Calculations with PBEsol in the unnamed code supply the mean nearest-neighbour distance and surface energy of the 19 films that contain cobalt gathered in the following table.

| crystal | crystal structure | film | mean nearest-neighbour distance (Å) | surface energy (J/m²) |
|---|---|---|---|---|
| Ti2CoCuSb2(11-20) | R3m | 8.4 Å | 2.46 | 1.2 |
| CoCuSi2(010) | Pmc2_1 | 16.9 Å | 2.28 | 1.9 |
| AlCo2(11-20) | P-3m1 | 5.9 Å | 2.37 | 2.4 |
| FeCo5(11-20) | P-6m2 | 3.7 Å | 2.34 | 2.9 |
| Co2NiSi6(11-20) | P-3m1 | 5.6 Å | 2.28 | 1.9 |
| CoSe(11-20) | NiAs type | 8.9 Å | 2.31 | 0.6 |
| FeCo(010) | Imma | 7.9 Å | 2.38 | 2.7 |
| AlCo(110) | CsCl type | 12.0 Å | 2.41 | 2.4 |
| CoNiRuGe6(110) | Imm2 | 13.1 Å | 2.40 | 1.0 |
| CoRh(010) | Amm2 | 7.4 Å | 2.44 | 2.7 |
| ZrTiCoSi2(100) | I-4m2 | 5.6 Å | 2.43 | 2.0 |
| ThGa4Co(110) | Cmcm | 4.0 Å | 2.42 | 1.4 |
| Al2CoNi(001) | P2_1 | 4.6 Å | 2.31 | 2.1 |
| Hf2CoCuGe2(11-20) | R3m | 8.2 Å | 2.44 | 2.3 |
| Ta5CoMo4(110) | P4/mmm | 4.5 Å | 2.54 | 2.9 |
| Fe2Co3Ni(110) | Pmm2 | 6.0 Å | 2.42 | 2.5 |
| CoB(001) | Pnma | 3.9 Å | 1.86 | 3.5 |
| FeCo8(100) | I4/mmm | 7.4 Å | 2.36 | 3.0 |
| CoNiSi2(010) | Pmc2_1 | 23.0 Å | 2.24 | 3.3 |

Within this set, knowing the mean nearest-neighbour distance gives no clear indication of the surface energy. Between CoB(001) and Ta5CoMo4(110) lies the full spread in mean nearest-neighbour distance, from 1.86 Å to 2.54 Å.